Crystals that contain indium: Fermi velocity and mean nearest-neighbour distance

This record gives calculated Fermi velocity and mean nearest-neighbour distance for 9 crystals that contain indium. The calculations were run in the unnamed plane-wave code with r2SCAN.

```
crystal            mean Fermi velocity (×10⁵ m/s)  mean nearest-neighbour distance (Å)
In2CN (R-3m)                                 5.12                                 2.36
InCd2N (R-3m)                                5.37                                 2.54
In2Co (P4/mmm)                               5.09                                 2.66
MnInNiRh (Pmmm)                              5.33                                 2.68
In2CoNi (P4/mmm)                             6.13                                 2.70
LiInSe2 (P4/mmm)                             2.87                                 2.71
InAs (NiAs type)                             7.30                                 2.86
In2CuAg (Pmmm)                              10.77                                 2.89
TmInAg2 (Heusler)                            1.44                                 3.01
```

Across these crystals, the mean nearest-neighbour distance gave no useful indication of the Fermi velocity. The upper end of the mean nearest-neighbour distance range was 3.01 Å, for TmInAg2. The lower end was 2.36 Å, for In2CN.